## Computed values of electron affinity, band gap and ionisation energy for films with (10-10) faces

For 11 films with (10-10) faces, the electron affinity, band gap and ionisation energy were calculated with PBE in the unnamed plane-wave code, and the results are collected in the following table.

```
crystal             crystal structure                     film  electron affinity (eV)  band gap (eV)  ionisation energy (eV)
GeC(10-10)                   wurtzite          8.4 Å, H-capped                     1.8            2.7                    4.45
ZnS(10-10)                     P6_3mc                   13.3 Å                     4.0            1.8                    5.83
Mg2TeSe(10-10)                      –   7 Å, Se at the surface                     4.0            1.6                    5.62
AlAs(10-10)                  wurtzite                   10.4 Å                     3.8            1.6                    5.34
MgZn3CdHgO6(10-10)                  –  10 Å, Hg at the surface                     4.8            1.2                    6.02
CdTe(10-10)                  wurtzite                   16.1 Å                     4.2            1.1                    5.30
AgHF2(10-10)                     R-3m                    6.7 Å                     5.4            1.0                    6.38
Ga5InAs3P3(10-10)                P31m                    6.0 Å                     4.5            1.0                    5.48
KBiS2(10-10)                     R-3m                    4.8 Å                     3.6            0.5                    4.08
SnPb2Te2Se(10-10)               P-3m1                   15.7 Å                     3.9            0.5                    4.39
Sc2InN3(10-10)                  P-3m1                   11.1 Å                     3.4            0.3                    3.74
```

At one end of the range lies AgHF2(10-10), with an ionisation energy of 6.38 eV, and at the other end lies Sc2InN3(10-10), with an ionisation energy of 3.74 eV. In general, a higher ionisation energy is accompanied by a larger electron affinity, although the relation is not strict. The tendency does not hold for GeC(10-10) and KBiS2(10-10). Here GeC(10-10) has the higher ionisation energy (4.45 eV, against 4.08 eV for KBiS2(10-10)), but its electron affinity, 1.8 eV, is smaller than the 3.6 eV found for KBiS2(10-10). For GeC(10-10) and SnPb2Te2Se(10-10) the ionisation energy is practically the same, 4.45 eV against 4.39 eV. The electron affinity, however, is 1.8 eV in the one case and 3.9 eV in the other.